Calculations with PBE in CP2K 2026.2 give the band gap and maximum atomic spin moment for the 7 single layers in the table below. We did not relax the structures with the same method: that step had already been done with rev-vdW-DF2.

\begin{tabular}{lrr}
\hline
crystal & band gap (eV) & max. spin moment of an atom (μB) \\
\hline
TaCrSe4 & 0.0 & 3.08 \\
NbCrSe2S2 & 0.0 & 2.84 \\
NbCrTe4 & 0.0 & 3.05 \\
TiMnI6 & 0.4 & 4.68 \\
Ag2ReCl6 & 0.9 & 2.59 \\
Na2ReI6 & 1.1 & 2.71 \\
CrAlCl2O2 & 1.3 & 3.06 \\
\hline
\end{tabular}

If we sort the crystals by band gap, their maximum atomic spin moment follows no clear pattern.